Calculated bulk modulus, elastic constant C13 and Debye temperature of crystals of space group P4/mmm that contain oxygen

The table below lists the bulk modulus, elastic constant C13 and Debye temperature of 10 crystals of space group P4/mmm that contain oxygen. All values were calculated with r2SCAN in the unnamed code.

```
crystal    bulk modulus (GPa)  C13 (GPa)  elastic Debye temperature (K)
YCd4BiO4                 83.0         54                          248.2
YCd4SbO4                 87.5         56                          283.4
YCd4AsO4                 95.6         54                          311.6
YCd4PO4                 100.0         53                          330.1
GaPb2SbO6               170.2        109                          457.1
Sr3MgO4                  95.8         50                          479.9
CaSn2PbO6               171.2         96                          501.2
Sr2Ti2O5                144.0         75                          580.5
WMoO6                   243.3         50                          662.4
LaYAl2O6                216.2        132                          744.0
```

Of all the crystals listed, WMoO6 has the highest bulk modulus, at 243.3 GPa. The lowest value belongs to YCd4BiO4, at 83.0 GPa. Crystals with a higher Debye temperature mostly have a higher bulk modulus as well, though this is a tendency and not a strict rule.

Compare Sr3MgO4 with YCd4PO4. Although Sr3MgO4 has the higher Debye temperature (479.9 K versus 330.1 K), its bulk modulus of 95.8 GPa is lower than the 100.0 GPa of YCd4PO4. The series YCd4PO4 100.0 GPa, YCd4AsO4 95.6 GPa, YCd4SbO4 87.5 GPa, YCd4BiO4 83.0 GPa replaces one element by the next one down its group each time. The bulk modulus goes down at each step. Averaged over the 4 crystals that contain cadmium, the bulk modulus is 91.5 GPa. For the remaining crystals the mean is 173.4 GPa. Whether all of these crystals can be made is not something these calculations show, and some of them exist only on paper.